### Crystals that contain lanthanum: densities of states near the Fermi level

The table below lists the calculated densities of states near the Fermi level of 9 crystals that contain lanthanum, obtained with vdW-DF-cx in SIESTA. Before these calculations, all structures were relaxed with a different method, PBEsol. The mean atomic mass is not a calculated result: it follows directly from the formula.

| crystal | mean atomic mass (u) | DOS within 0.2 eV of the Fermi level (states/eV per atom) |
|---|---|---|
| KLaHfRuO6 (F-43m) | 55.4 | 0.31 |
| LaSi2 (I4/mmm) | 65.0 | 0.47 |
| KLaNb2O6 (P4/mmm) | 46.0 | 0.28 |
| LaPt (Cmcm) | 167.0 | 0.70 |
| LaAl3Au (I4mm) | 83.4 | 0.26 |
| LaRu2P2 (I4/mmm) | 80.6 | 0.49 |
| KLaNbRuO6 (F-43m) | 46.8 | 0.43 |
| LaGe2 (I4/mmm) | 94.7 | 0.51 |
| LaB6 (Pm-3m) | 29.1 | 0.13 |

The density of states near the Fermi level ranges from 0.13 states/eV per atom for LaB6 up to 0.70 states/eV per atom for LaPt. Mean atomic mass and density of states near the Fermi level tend to move together here, a higher mean atomic mass mostly coming with a higher density of states near the Fermi level. LaAl3Au runs against this trend. Its mean atomic mass is higher than that of KLaNbRuO6 (83.4 u against 46.8 u), yet its density of states near the Fermi level is lower (0.26 states/eV per atom against 0.43 states/eV per atom).